Below are the minimum direct gap, effective electron mass and effective hole mass of 12 crystals of space group Cm. None of these values is measured: each was calculated with GLLB-SC, using GPAW. Structural relaxation was done beforehand, with r2SCAN.

| crystal | minimum direct gap (eV) | electron mass (mₑ) | hole mass (mₑ) |
|---|---|---|---|
| Hf2Pt2SeS7 | 1.434 | 0.42 | 0.727 |
| Zr2Hf2SeS7 | 1.366 | 0.37 | 0.569 |
| ScAl3N4 | 5.954 | 0.34 | 2.929 |
| MgCd5S6 | 2.818 | 0.20 | 0.460 |
| BeCd5SeS5 | 2.426 | 0.19 | 0.525 |
| MgCd5SeS5 | 2.545 | 0.19 | 0.557 |
| YScIn2N4 | 2.366 | 0.19 | 0.688 |
| GaAl3As4 | 1.843 | 0.17 | 0.289 |
| Cd2SeS | 1.765 | 0.13 | 0.395 |
| MgZnCd4Te6 | 1.711 | 0.11 | 0.249 |
| Cd3HgSe2S2 | 1.124 | 0.09 | 0.301 |
| ZnCd3Te2Se2 | 1.110 | 0.09 | 0.210 |

On the whole, the effective electron mass is larger where the effective hole mass is larger. The trend does not hold everywhere. Compare MgCd5SeS5 and MgCd5S6, with an effective hole mass of 0.557 mₑ and 0.460 mₑ respectively. Although MgCd5SeS5 has the larger effective hole mass, its effective electron mass of 0.19 mₑ is smaller than the 0.20 mₑ found for MgCd5S6. Averaged over the 7 crystals that contain cadmium, the effective hole mass is 0.385 mₑ. The remaining crystals average 1.040 mₑ. At the top of the range for effective hole mass is ScAl3N4, with 2.929 mₑ. At the bottom is ZnCd3Te2Se2, with 0.210 mₑ. Bear in mind that these calculations say nothing about whether every crystal here can be synthesised. Some are known only as computed structures.